**Computed mean nearest-neighbour distance and net spin moment per atom of crystals that contain copper**

This record gives calculated mean nearest-neighbour distance and net spin moment per atom for 18 crystals that contain copper. The calculations were run in GPAW with PBE.

| crystal | structure | mean nearest-neighbour distance (Å) | net moment per atom (μB) |
|---|---|---|---|
| Mn2CuIr | Pmmm | 2.6010 | 0.00 |
| Mn3CuN | P-4m2 | 2.0614 | 0.00 |
| VAlCu4O8 | P2/m | 1.9067 | 0.00 |
| Mn2In8CuAu | P422 | 2.8172 | 0.02 |
| Ce2Ni5Cu5 | Amm2 | 2.5308 | 0.02 |
| Al3CoCuRu | Amm2 | 2.5244 | 0.08 |
| MgCuW2O8 | P2 | 1.8837 | 0.08 |
| CdCuO2 | R3m | 2.0430 | 0.13 |
| LaCeCu2Sn2 | P-3m1 | 2.8663 | 0.15 |
| Mg2CuO3 | Immm | 2.1209 | 0.16 |
| CdCu2O3 | P3m1 | 2.0104 | 0.20 |
| ZnCuO2 | Pmc2_1 | 1.9871 | 0.24 |
| AlInCo2Cu2 | P-6m2 | 2.4397 | 0.32 |
| CoCu3 | Cu3Au type | 2.5561 | 0.33 |
| K2FeCuBr6 | P4/mmm | 2.7819 | 0.43 |
| CoNiCu2 | P3m1 | 2.4876 | 0.55 |
| Cr2CuS4 | spinel | 2.3058 | 0.72 |
| Mn3Cu3Sn2 | Amm2 | 2.6342 | 1.04 |

The data showed no consistent trend between the mean nearest-neighbour distance and the net spin moment per atom. Mn2CuIr (2.6010 Å) and Mn3Cu3Sn2 (2.6342 Å) were nearly equal in mean nearest-neighbour distance. The net spin moment per atom, however, was 0.00 μB for Mn2CuIr and 1.04 μB for Mn3Cu3Sn2.

It was not determined here whether each crystal could actually be produced. Some existed only as calculated structures.